The following table gives the calculated minimum direct gaps of 9 crystals that contain nitrogen. The calculations were carried out with mTASK in VASP. Prior to these calculations, the structures had been relaxed with HSE06. It should be borne in mind that the mean atomic mass is determined by the chemical formula alone and was not calculated.

| crystal | mean atomic mass (u) | minimum direct gap (eV) |
|---|---|---|
| YN (rock salt) | 51 | 1.7 |
| GaN (zinc blende) | 42 | 2.6 |
| ScGa3N4 (P-43m) | 39 | 3.5 |
| Hf2CN4 (P-3m1) | 61 | 3.7 |
| CuCSN (P6_3mc) | 30 | 3.7 |
| GaBN2 (P3m1) | 27 | 4.5 |
| ScB3N4 (P-43m) | 17 | 4.8 |
| ScAl3N4 (P-43m) | 23 | 5.2 |
| Mg2PN3 (Cmc2_1) | 20 | 6.5 |

At one end of the range lies Mg2PN3, with a minimum direct gap of 6.5 eV, and at the other end lies YN, with a minimum direct gap of 1.7 eV. Crystals with a larger minimum direct gap tend to have a lower mean atomic mass.

Comparison of Hf2CN4 with GaN shows a departure from this pattern. The minimum direct gap of Hf2CN4 is larger (3.7 eV compared with 2.6 eV), whereas its mean atomic mass is higher (61 u compared with 42 u). When one element is exchanged for its heavier homologue down the group, as in ScB3N4 4.8 eV, ScAl3N4 5.2 eV, ScGa3N4 3.5 eV, the minimum direct gap does not change in a single direction.